Poisson's ratio, shear modulus and lattice parameter a of crystals of the Cu3Au type that contain cobalt, calculated values

Listed in this table are 6 crystals of the Cu3Au type that contain cobalt, together with their Poisson's ratio, shear modulus and lattice parameter a. All values were calculated with SevenNet-0 using SevenNet.

| crystal | Poisson's ratio | shear modulus (GPa) | a (Å) |
|---|---|---|---|
| Co3Au | 0.366 | 61 | 3.7107 |
| Co3Pd | 0.355 | 56 | 3.6447 |
| CoCu3 | 0.369 | 45 | 3.6102 |
| Co3Rh | 0.341 | 64 | 3.5933 |
| FeCo3 | 0.391 | 47 | 3.5514 |
| MnCo3 | 0.273 | 60 | 3.4779 |

Of the crystals in the table, FeCo3 has the highest Poisson's ratio, at 0.391, and MnCo3 the lowest, at 0.273. A tendency is apparent: the shear modulus is mostly lower in those crystals where the Poisson's ratio is higher. The tendency does not hold for Co3Au and Co3Pd. With a Poisson's ratio of 0.366, Co3Au lies above Co3Pd at 0.355, yet the shear modulus of Co3Au is higher, with 61 GPa against 56 GPa. The shear modulus of Co3Au is 61 GPa, that of CoCu3 is 45 GPa, even though the two crystals hardly differ in Poisson's ratio (0.366 and 0.369).